## Results for crystals that contain silicon: minimum direct gaps

Using Quantum ESPRESSO, the minimum direct gaps of 10 crystals that contain silicon were calculated with LDA. The results are tabulated below. The calculations were performed on structures relaxed in advance with r2SCAN. No calculation is involved in the mean atomic mass, which is fixed by the formula.

| crystal | structure | minimum direct gap (eV) | mean atomic mass (u) |
|---|---|---|---|
| SiGeO4 | I-4 | 4.78 | 27.45 |
| SiGeO4 | P6_3mc | 4.27 | 27.45 |
| HfSiO4 | P-3m1 | 3.79 | 45.10 |
| SnSiO4 | P2_12_12 | 2.56 | 35.13 |
| Si2GeSnO8 | Pm | 2.36 | 31.29 |
| Sc3Si2N3O4 | I-4m2 | 2.19 | 24.75 |
| HfSi2PbO8 | P3 | 1.79 | 47.49 |
| Si3Ge5 | Pmm2 | 0.54 | 55.93 |
| Cu4SiGeS6 | P1 | 0.45 | 45.60 |
| SiSn | zinc blende | 0.41 | 73.40 |

Where the minimum direct gap is larger, the mean atomic mass is usually lower. An exception is seen for HfSiO4 and Sc3Si2N3O4: HfSiO4 has the larger minimum direct gap of the two (3.79 eV against 2.19 eV), yet its mean atomic mass is higher (45.10 u against 24.75 u). Of the listed crystals, SiGeO4 (I-4) has the largest minimum direct gap, at 4.78 eV, and SiSn the smallest, at 0.41 eV.